For 6 films that contain oxygen, the mean nearest-neighbour distance, surface energy and minimum direct gap were calculated with HSE06 using the unnamed plane-wave code, and the results are collected below.

| crystal | crystal structure | film | mean nearest-neighbour distance (Å) | surface energy (J/m²) | minimum direct gap (eV) |
|---|---|---|---|---|---|
| SnO2(101) | rutile | 8.0 Å | 2.02 | 1.64 | 2.28 |
| SrSnO3(001) | Pnma | 8.6 Å | 2.10 | 1.27 | 2.85 |
| Mg2ZnCdO4(11-20) | P3m1 | 6.7 Å | 1.94 | 1.03 | 3.03 |
| Li3AlGa2O6(010) | Cm | 9.2 Å | 1.78 | 0.77 | 3.57 |
| ThZrTiO6(010) | Cm | 3.9 Å | 1.91 | 0.84 | 5.45 |
| RbReO4(001) | I4_1/a | 9.7 Å | 1.93 | 0.13 | 6.01 |

- SnO2(101) sits at the bottom of the minimum direct gap range with 2.28 eV, and RbReO4(001) at the top with 6.01 eV.
- Across the table, a larger minimum direct gap generally occurs with a lower surface energy.
- The trend does not hold for ThZrTiO6(010) and Li3AlGa2O6(010), among others: ThZrTiO6(010) has the larger minimum direct gap of the two (5.45 eV against 3.57 eV) but a higher surface energy (0.84 J/m² against 0.77 J/m²).